### Outward shift of the neighbours, maximum shift of a host atom and defect formation energy of point defects in crystals that contain tellurium

This data set contains 10 point defects in crystals that contain tellurium. For each, UPET 0.3.1 with PET-OMat-S provides the calculated outward shift of the neighbours, maximum shift of a host atom and defect formation energy.

```
crystal     crystal structure                                                       defect  mean outward shift of neighbours (Å)  max. shift of a host atom (Å)  defect formation energy (eV)
Sc2Te2Se                    –            Te vacancy (6-fold site), sheet, cell of 34 atoms                                 0.148                          0.158                           3.2
GeBiSbTe4                   –           Te vacancy (next to 3 Bi), sheet, cell of 27 atoms                                −0.084                          0.159                           1.3
BiSbTe2Se                   –                          Sb vacancy, sheet, cell of 19 atoms                                 0.226                          0.847                           1.5
AlCd2AgTe4               Pmm2                          Te-on-Cd antisite, cell of 32 atoms                                 0.198                          0.410                           1.8
CdTe                 wurtzite                          Cd-on-Te antisite, cell of 36 atoms                                 0.122                          0.134                           1.8
Re3SnTe4S4                R3m  Sn-on-Te antisite (next to 2 Re and 1 Sn), cell of 24 atoms                                −0.011                          0.205                           0.8
Hf2Sn2TeS7                 Cm                    S vacancy (site 3 of 5), cell of 23 atoms                                 0.114                          0.505                           1.4
IrTeSe                     R3                   Te vacancy (site 1 of 2), cell of 23 atoms                                 0.031                          0.218                           1.4
InBi2SbTe6                  –            Te vacancy (site 5 of 6), sheet, cell of 19 atoms                                 0.001                          0.183                           1.1
Ge2Sb2Te5                  Cm                   Sb vacancy (site 1 of 2), cell of 35 atoms                                 0.071                          0.365                           0.9
```

In most cases, a crystal whose defect formation energy is higher also has a larger outward shift of the neighbours. Compare the Te vacancy in Sc2Te2Se with the Sb vacancy in BiSbTe2Se: the Te vacancy in Sc2Te2Se has a higher defect formation energy (3.2 eV against 1.5 eV), and still its outward shift of the neighbours is smaller (0.148 Å against 0.226 Å). The Te vacancy in GeBiSbTe4 and the Sb vacancy in Ge2Sb2Te5 give another counterexample. Compared with the Sb vacancy in Ge2Sb2Te5, the Te vacancy in GeBiSbTe4 shows a higher defect formation energy (1.3 eV versus 0.9 eV) together with a smaller outward shift of the neighbours (−0.084 Å versus 0.071 Å). The Sb vacancy in BiSbTe2Se has the largest outward shift of the neighbours in the table, at 0.226 Å, and the Te vacancy in GeBiSbTe4 has the smallest, at −0.084 Å. All defects are neutral. Their energies assume that atoms are exchanged with the pure elements.